The table lists the band gap and mean nearest-neighbour distance of 10 films with (100) faces that contain mercury, calculated with PBEsol in the unnamed plane-wave code.

| crystal | crystal structure | film | band gap (eV) | mean nearest-neighbour distance (Å) |
|---|---|---|---|---|
| MgCdHg3S5(100) | Imm2 | 4.1 Å | 1.5 | 2.43 |
| Zn3Hg2Se5(100) | Imm2 | 4.1 Å | 1.8 | 2.41 |
| Mg2Cd2HgTeSe4(100) | C2 | 4.8 Å | 1.3 | 2.53 |
| Zn3Hg3Te2Se4(100) | – | 11 Å, Te at the surface | 0.5 | 2.50 |
| KHg2(100) | Imma | 7.6 Å | 0.0 | 3.17 |
| In3Hg2Sn5Bi5(100) | – | 9 Å, Hg at the surface | 0.0 | 3.11 |
| Ag2HgSiTe4(100) | I-42m | 6.3 Å | 1.0 | 2.56 |
| ZnHgSe2(100) | Pna2_1 | 7.2 Å | 1.1 | 2.43 |
| MgZn2Hg2Te5(100) | I-4m2 | 8.9 Å | 1.0 | 2.67 |
| Hf10Hg2Pd3(100) | – | 8 Å, Hg at the surface | 0.0 | 2.84 |

Crystals with a larger band gap tend to have a smaller mean nearest-neighbour distance. Ag2HgSiTe4(100) has a larger band gap than Zn3Hg3Te2Se4(100), 1.0 eV against 0.5 eV, but a larger mean nearest-neighbour distance, 2.56 Å against 2.50 Å. This runs against the trend. The mean band gap is 1.3 eV for the 3 crystals that contain magnesium and 0.6 eV for all others.